# A table of point defects in crystals that contain zirconium and their gap between filled and empty levels and maximum atomic spin moment

We calculated the gap between filled and empty levels and maximum atomic spin moment for 7 point defects in crystals that contain zirconium with LDA in CP2K, and the results are listed below. Before these calculations, the crystal structures had been relaxed with a different method, PBE.

```
crystal    crystal structure                                               defect  gap between filled and empty levels (eV)  max. spin moment of an atom (μB)
Zr3N4                  Fd-3m           Zr vacancy (6-fold site), cell of 27 atoms                                     0.000                              0.36
ZrZnF6                 Fm-3m                         Zr vacancy, cell of 31 atoms                                     0.000                              0.47
Zr3Ge3N8                  R3  N vacancy (next to 1 Ge and 2 Zr), cell of 27 atoms                                     0.022                              0.40
ZrO2                P4_2/nmc                                              6.25% N                                     0.108                              0.66
ZrGeSn2O8                I-4           Sn vacancy (4-fold site), cell of 23 atoms                                     0.115                              0.72
ZrTiO4                 I-4m2                         Zr vacancy, cell of 29 atoms                                     0.123                              1.24
Zr2TiGeO8               Pmmm                            N-doped, cell of 36 atoms                                     0.726                              0.94
```

The maximum atomic spin moment runs from 0.36 μB for the Zr vacancy in Zr3N4 up to 1.24 μB for the Zr vacancy in ZrTiO4. As a general tendency, the gap between filled and empty levels is larger where the maximum atomic spin moment is larger. The trend is not followed by the Zr vacancy in ZrZnF6 and the N vacancy in Zr3Ge3N8. The maximum atomic spin moment of the Zr vacancy in ZrZnF6 is larger (0.47 μB, against 0.40 μB for the N vacancy in Zr3Ge3N8), while the gap between filled and empty levels of the Zr vacancy in ZrZnF6, at 0.000 eV, is smaller than the 0.022 eV of the N vacancy in Zr3Ge3N8. If you take only the 4 crystals that contain oxygen, their maximum atomic spin moment averages 0.89 μB, compared with 0.41 μB for the rest.